For this report, the degree of spin polarisation near the Fermi level, maximum atomic spin moment and density of 7 crystals that contain phosphorus were calculated with PBEsol using VASP, and the results are collected in the following table.

| crystal | structure | degree of spin polarisation (%) | max. spin moment of an atom (μB) | density (g/cm³) |
|---|---|---|---|---|
| Rb2VAsP | Immm | 26.59 | 1.751 | 4.0 |
| TiP | P6_3/mmc | 8.55 | 0.152 | 4.3 |
| Pr3BePS4 | P-43m | 100.00 | 1.917 | 4.6 |
| Pr3BePSe4 | P-43m | 100.00 | 1.945 | 5.4 |
| Pr3BePTe4 | P-43m | 99.97 | 1.989 | 5.6 |
| FeMoSbP | P3m1 | 52.94 | 1.024 | 8.3 |
| FeMoBiP | P3m1 | 50.65 | 1.297 | 10.0 |

- The mean degree of spin polarisation near the Fermi level of the other crystals is 34.68 %, while the 3 that contain praseodymium reach a mean of 99.99 %.
- In most cases, the crystals with a higher degree of spin polarisation near the Fermi level are also the ones whose maximum atomic spin moment is larger, so the two properties tend to rise together.
- FeMoSbP does not follow this trend, however: its degree of spin polarisation near the Fermi level is higher than that of Rb2VAsP (52.94 % against 26.59 %), yet its maximum atomic spin moment, 1.024 μB, is smaller than the 1.751 μB of Rb2VAsP.